Comparing distance to the site's neighbours and change in volume per atom in point defects in crystals that contain copper

Here we look at 14 point defects in crystals that contain copper. For each one, the table gives the distance to the site's neighbours and change in volume per atom, calculated with EAM using LAMMPS.

```
crystal  crystal structure                                             defect  mean distance to neighbours (Å)  change in volume (%)
Cu3Pt           Cu3Au type                                             25% Fe                             2.52                  -0.9
Al2Cu         antifluorite                                             25% Co                             2.53                  -0.3
Co2Cu3                R-3m                                           12.5% Ni                             2.53                  -0.1
FeNiCu                P3m1                         Pt-doped, cell of 27 atoms                             2.55                  -0.1
CoCu2               I4/mmm                                             10% Fe                             2.53                   0.1
CuPd             CsCl type                                           3.12% Pt                             2.64                   0.1
CoNiCu2              I-4m2                                           12.5% Fe                             2.53                   0.2
CoCuPt2               Pmmm                                             25% Pd                             2.64                   0.3
AlNiCu2               P2/m  6.25% Au, +3.6% biaxial strain in the (010) plane                             2.67                   1.1
CoCu5                P-3m1                                              5% Pd                             2.57                   1.3
NiCu6Pt             P4/mmm                         Au-doped, cell of 32 atoms                             2.59                   1.3
CuPt                  R-3m                                           6.25% Ag                             2.69                   1.5
NiCu9                P-6m2                                            3.7% Ag                             2.61                   1.6
CoCu                 P-3m1                                           8.33% Ag                             2.59                   2.4
```

- Among these crystals, the change in volume per atom is largest for CoCu with 8.33% Ag, where it reaches 2.4 %. It is smallest for Cu3Pt with 25% Fe, at -0.9 %.
- In this table, a larger distance to the site's neighbours mostly comes with a larger change in volume per atom. We should read this as a tendency, since not every pair of crystals follows it.
- We can see an exception when we compare CuPd with 3.12% Pt with CoCu5 with 5% Pd. CuPd with 3.12% Pt has the larger distance to the site's neighbours (2.64 Å against 2.57 Å), and yet its change in volume per atom of 0.1 % is smaller than the 1.3 % of CoCu5 with 5% Pd.
- Let us look at one more case that does not follow the pattern. For AlNiCu2 with 6.25% Au the distance to the site's neighbours is 2.67 Å and for CoCu with 8.33% Ag it is 2.59 Å, so AlNiCu2 with 6.25% Au has the larger distance to the site's neighbours. Even so, its change in volume per atom of 1.1 % is smaller than the value of 2.4 % for CoCu with 8.33% Ag.